Listed in the table are the minimum direct gap, electron affinity and ionisation energy of 8 films that contain zinc, computed with r2SCAN+D3(BJ) using the VASP 6.6.1 code. Keep in mind that a different method, PBEsol, was used to relax the crystal structures before these calculations were done.

```
crystal            crystal structure                    film  minimum direct gap (eV)  electron affinity (eV)  ionisation energy (eV)
ZnS(110)                 zinc blende                  15.2 Å                      2.9                    3.38                     6.3
ZnTe(11-20)                 wurtzite                   8.5 Å                      2.7                    2.97                     5.6
MgZnO2(100)                   Pmn2_1                   9.8 Å                      2.7                    3.32                     5.9
Zn2TeS(11-20)                   P3m1                   8.1 Å                      2.5                    3.23                     5.7
Zn5TeSe2S2(100)                 Imm2                   8.0 Å                      2.0                    3.44                     5.4
ZnHg4Se5(11-20)                  R3m                   6.4 Å                      1.1                    4.41                     5.6
ZnHgSe2(10-10)                P6_3mc                  10.8 Å                      0.8                    4.69                     5.5
La2Zn2BiSbO2(100)                  –  8 Å, Bi at the surface                      0.5                    2.42                     2.9
```

ZnS(110) stands out with the highest ionisation energy in the table (6.3 eV), while the lowest ionisation energy belongs to La2Zn2BiSbO2(100) (2.9 eV). As a rule, though not without exceptions, the crystals whose minimum direct gap is larger also have a higher ionisation energy. ZnTe(11-20) and Zn2TeS(11-20) are an example that does not fit. Although the minimum direct gap of ZnTe(11-20) is larger (2.7 eV, versus 2.5 eV for Zn2TeS(11-20)), its ionisation energy is lower (5.6 eV, versus 5.7 eV).